**Films with (001) faces: calculated mean nearest-neighbour distance and ionisation energy**

For 17 films with (001) faces, the following table gives the mean nearest-neighbour distance and ionisation energy. These values come from calculations with PBEsol, carried out in the unnamed plane-wave code.

| crystal | crystal structure | film | mean nearest-neighbour distance (Å) | ionisation energy (eV) |
|---|---|---|---|---|
| NbGaO4(001) | P2/c | 4.9 Å | 1.8554 | 7.0 |
| TaAlO4(001) | C2/m | 6.1 Å | 1.8643 | 6.9 |
| TiO2(001) | I4_1/amd | 16.7 Å | 1.9267 | 6.2 |
| HfTiO4(001) | P2/c | 10.1 Å | 1.9364 | 6.1 |
| LaScO3(001) | Pnma | 8.5 Å | 2.1074 | 5.7 |
| La5Bi5Se2O18(001) | – | 10 Å, Se at the surface | 2.1766 | 5.7 |
| RuP4(001) | P-1 | 11.6 Å | 2.2139 | 5.0 |
| RuS2(001) | Pa-3 | 11.2 Å | 2.2211 | 5.1 |
| WPbS4(001) | I4_1/a | 3.9 Å | 2.3142 | 6.0 |
| ZrS2(001) | P2_1/c | 12.4 Å | 2.4741 | 5.4 |
| BaO(001) | rock salt | 11.0 Å | 2.5321 | 3.1 |
| Li3Cu2Br5(001) | – | 14 Å, Cu at the surface | 2.5722 | 4.9 |
| ZnSb(001) | Pbca | 12.1 Å | 2.5858 | 4.5 |
| Cd2As3I(001) | C2/c | 11.7 Å | 2.6018 | 4.9 |
| Bi2Se3(001) | Pnma | 11.4 Å | 2.7311 | 5.4 |
| Li9Bi2Sb(001) | Immm | 14.0 Å | 2.7616 | 3.9 |
| PbSe(001) | – | 9 Å, Pb at the surface | 2.9598 | 4.4 |

- If we order the crystals by ionisation energy, we see that those with a higher ionisation energy mostly have a smaller mean nearest-neighbour distance, though not in every case.
- Bi2Se3(001) and BaO(001) run against this tendency. Bi2Se3(001) has the higher ionisation energy (5.4 eV against 3.1 eV), while its mean nearest-neighbour distance of 2.7311 Å is larger than the 2.5321 Å of BaO(001).
- Another case runs against the tendency too. The ionisation energy of ZrS2(001) is higher than that of RuP4(001), 5.4 eV as against 5.0 eV, but ZrS2(001) shows a larger mean nearest-neighbour distance, 2.4741 Å as opposed to 2.2139 Å.
- The two ends of the table in ionisation energy are NbGaO4(001), with 7.0 eV, and BaO(001), with 3.1 eV, the former having the highest ionisation energy and the latter the lowest ionisation energy.